## Crystals of three elements: band gaps

The band gaps of 9 crystals of three elements in this table come from PBEsol calculations in FLEUR MaX-R8.1. Atomic positions and cells were first relaxed with r2SCAN. Unlike the other columns, mean atomic mass needs no calculation beyond the formula.

```json
[
  {"crystal": "Rb3ScCl6 (Fm-3m)", "mean atomic mass (u)": 51.4, "band gap (eV)": 4.1},
  {"crystal": "BaMg2P2 (P-3m1)", "mean atomic mass (u)": 49.6, "band gap (eV)": 1.1},
  {"crystal": "BaMg2Sb2 (P-3m1)", "mean atomic mass (u)": 85.9, "band gap (eV)": 0.8},
  {"crystal": "CsLi2Sb (Heusler)", "mean atomic mass (u)": 67.1, "band gap (eV)": 0.7},
  {"crystal": "ScAlN2 (Cm)", "mean atomic mass (u)": 25.0, "band gap (eV)": 0.7},
  {"crystal": "AlIn3N4 (P-43m)", "mean atomic mass (u)": 53.4, "band gap (eV)": 0.5},
  {"crystal": "Cr6GeSn (P-6m2)", "mean atomic mass (u)": 62.9, "band gap (eV)": 0.0},
  {"crystal": "Cr2NiO4 (spinel)", "mean atomic mass (u)": 32.4, "band gap (eV)": 0.0},
  {"crystal": "VCrNi8 (P4/m)", "mean atomic mass (u)": 57.2, "band gap (eV)": 0.0}
]
```

In this table the mean atomic mass and the band gap show no clear relation. Among the 3 crystals that contain chromium, the mean band gap is 0.0 eV. Among the others it is 1.3 eV.